I've put the minimum direct gap, density and lattice parameter a of 11 crystals of space group R-3 that contain carbon into the table below. The figures come from PBEsol calculations run in Quantum ESPRESSO. I worked out the mean atomic mass from each formula, so it isn't a product of the calculations.

| crystal | mean atomic mass (u) | minimum direct gap (eV) | density (g/cm³) | a (Å) |
|---|---|---|---|---|
| MgCdC2O6 | 25.7 | 4.57 | 4.13 | 4.7991 |
| MgAg2C2O6 | 32.7 | 1.59 | 4.97 | 4.9519 |
| C | 12.0 | 4.72 | 3.60 | 6.3181 |
| CsAlC2O6 | 28.0 | 4.87 | 3.58 | 4.7323 |
| NaAuC2N2 | 45.3 | 1.20 | 4.43 | 6.4163 |
| CaMgC2O6 | 18.4 | 5.47 | 2.88 | 4.8137 |
| Li2MgC2O6 | 14.4 | 5.26 | 2.62 | 4.6947 |
| KAlC2O6 | 18.6 | 5.12 | 2.71 | 4.7068 |
| CaCdC2O6 | 27.3 | 4.35 | 3.83 | 4.9766 |
| Na2MgC2O6 | 17.3 | 4.54 | 2.74 | 4.9516 |
| CaZnC2O6 | 22.5 | 4.99 | 3.52 | 4.8117 |

If you compare two crystals, the one with the larger minimum direct gap usually has the smaller lattice parameter a. Take CaMgC2O6 and CsAlC2O6, which do not fit: the minimum direct gap of CaMgC2O6 is larger (5.47 eV, against 4.87 eV for CsAlC2O6), whilst its lattice parameter a is larger (4.8137 Å, against 4.7323 Å).